### The mean nearest-neighbour distance and longitudinal speed of sound of crystals that contain sulfur

Using UPET at the PET-MAD-S 1.6+D3(BJ) level, we have calculated the mean nearest-neighbour distance and longitudinal speed of sound of 11 crystals that contain sulfur, and the table below sets them side by side.

<table>
<tr><th>crystal</th><th>structure</th><th>mean nearest-neighbour distance (Å)</th><th>longitudinal speed of sound (km/s)</th></tr>
<tr><td>ZnS</td><td>R3m</td><td>2.322</td><td>5.4</td></tr>
<tr><td>SrS</td><td>rock salt</td><td>3.008</td><td>5.3</td></tr>
<tr><td>LiGaS2</td><td>I-42d</td><td>2.308</td><td>5.2</td></tr>
<tr><td>Y4As2S3</td><td>P-6m2</td><td>2.739</td><td>5.2</td></tr>
<tr><td>Zn7Se2S5</td><td>I-4m2</td><td>2.344</td><td>5.1</td></tr>
<tr><td>KSbS2</td><td>R-3m</td><td>2.876</td><td>4.6</td></tr>
<tr><td>Ba7SrZn4S12</td><td>Pm</td><td>2.605</td><td>4.4</td></tr>
<tr><td>ZnCd3TeS3</td><td>R3m</td><td>2.456</td><td>4.0</td></tr>
<tr><td>Zn2Hg2SeS3</td><td>R3m</td><td>2.426</td><td>3.7</td></tr>
<tr><td>Cd6Te4SeS</td><td>C222</td><td>2.700</td><td>3.3</td></tr>
<tr><td>NbAg3S4</td><td>P-43m</td><td>2.407</td><td>3.2</td></tr>
</table>

Within this set of crystals, the mean nearest-neighbour distance and the longitudinal speed of sound vary without any clear connection between them.